The following table collects the calculated density, volume per atom and band gap of 17 crystals that contain arsenic. The calculations were carried out in VASP 6.6.1 at the HSE06 level. Mean atomic masses are included for reference. They are fixed by the formula and are not calculated quantities.

```
crystal         structure  density (g/cm³)  volume per atom (Å³)  band gap (eV)  mean atomic mass (u)
B4As3N              P-43m              5.1                  11.4            1.0                    35
Mg3AsN              Pm-3m              3.6                  14.8            2.3                    32
AsNO                   Cc              3.8                  15.2            4.2                    35
CaAlAsO            P6_3mc              3.5                  18.7            2.9                    39
Al2Ga4As3P3          P3m1              4.2                  21.6            1.8                    54
Be2SiSnSbAs3           P1              4.9                  21.7            0.9                    64
Li2Mg2BiAs          P-4m2              4.3                  22.5            1.1                    58
ZnCdSi2As4            I-4              4.9                  22.8            1.7                    67
GaAs          zinc blende              5.3                  22.9            1.4                    72
MgGa2SiAs4            I-4              4.4                  23.1            1.3                    61
MgGa2SiAs4          I-42m              4.4                  23.1            1.6                    61
Ga3InAs4            P-43m              5.3                  24.2            0.9                    78
ZnSiSbAs       I2_12_12_1              4.9                  24.5            1.1                    73
MgHgGe2As4            I-4              5.6                  24.9            0.7                    84
In3AsP2             I-4m2              5.0                  26.6            1.0                    80
MgIn2SnAs4           Aem2              5.0                  28.0            0.7                    84
InAs          zinc blende              5.5                  28.4            0.4                    95
```

Of all crystals listed, AsNO has the largest band gap (4.2 eV) and InAs the smallest (0.4 eV). A larger band gap goes, as a rule, with a lower density. An exception is GaAs compared with Be2SiSnSbAs3. Although GaAs has the larger band gap, 1.4 eV against 0.9 eV, its density of 5.3 g/cm³ is higher than the 4.9 g/cm³ of Be2SiSnSbAs3. Likewise, ZnCdSi2As4 has a larger band gap than Li2Mg2BiAs, at 1.7 eV compared with 1.1 eV, but the density of ZnCdSi2As4 (4.9 g/cm³) is higher than that of Li2Mg2BiAs (4.3 g/cm³).